Here we present mean nearest-neighbour distance and density for 8 crystals that contain germanium, all calculated with PET-MAD-S 1.6+D3(BJ) in UPET 0.3.1.

| crystal | structure | mean nearest-neighbour distance (Å) | density (g/cm³) |
|---|---|---|---|
| Si2Ge3Sn7 | P3m1 | 2.59 | 5.24 |
| MgGe2SnN4 | Cm | 1.90 | 5.43 |
| GeSnTe3S | P1 | 2.45 | 5.16 |
| HfSi2Ge3N8 | C2 | 1.77 | 6.06 |
| Cd2SiGeAs4 | I-4 | 2.44 | 5.36 |
| ZrGeO4 | I4_1/a | 1.83 | 6.07 |
| CdAg2GeTe4 | I-42m | 2.68 | 5.97 |
| Hf2Si3GeN8 | Pm | 1.79 | 6.04 |

The density ranges from 5.16 g/cm³ for GeSnTe3S to 6.07 g/cm³ for ZrGeO4. Crystals with a higher density tend to have a smaller mean nearest-neighbour distance. For CdAg2GeTe4 and GeSnTe3S the pattern is reversed: CdAg2GeTe4 leads in density (5.97 g/cm³ against 5.16 g/cm³), yet its mean nearest-neighbour distance is larger (2.68 Å against 2.45 Å). The mean density comes to 5.28 g/cm³ across the 3 crystals that contain tin, and to 5.90 g/cm³ across the others.